### Table of surface energy, ionisation energy, electron affinity and minimum direct gap for films with (11-20) faces

For 8 films with (11-20) faces, the surface energy, ionisation energy, electron affinity and minimum direct gap were calculated with PBEsol using Quantum ESPRESSO 7.5, and the results are collected below.

| crystal | crystal structure | film | surface energy (J/m²) | ionisation energy (eV) | electron affinity (eV) | minimum direct gap (eV) |
|---|---|---|---|---|---|---|
| Al2O3(11-20) | R-3c | 7.2 Å | 2.11 | 6.973 | 3.74 | 3.2 |
| SnPbTeSe(11-20) | R3m | 8.8 Å | 0.33 | 4.614 | 3.90 | 0.8 |
| AgInTe2(11-20) | R3m | 9.2 Å | 0.22 | 5.045 | 4.37 | 0.7 |
| Cd2PCl(11-20) | R3m | 4.3 Å | 0.20 | 5.740 | 3.73 | 2.4 |
| Ga5Sb3As2(11-20) | R3m | 4.2 Å | 0.46 | 4.979 | 3.87 | 1.4 |
| In2SbAs(11-20) | R3m | 6.7 Å | 0.49 | 4.752 | 4.54 | 0.5 |
| InCuSe2(11-20) | P3m1 | 6.1 Å | 0.34 | 5.066 | 4.45 | 0.9 |
| AlGaAsN(11-20) | R3m | 3.6 Å | 0.28 | 5.650 | 3.53 | 2.3 |

- Of all entries, Al2O3(11-20) has the highest ionisation energy, at 6.973 eV, and SnPbTeSe(11-20) the lowest ionisation energy, at 4.614 eV.
- In most cases, the higher the ionisation energy, the larger the minimum direct gap.
- The trend does not hold for AgInTe2(11-20) and SnPbTeSe(11-20), among others: AgInTe2(11-20) has the higher ionisation energy of the two (5.045 eV against 4.614 eV) but a smaller minimum direct gap (0.7 eV against 0.8 eV).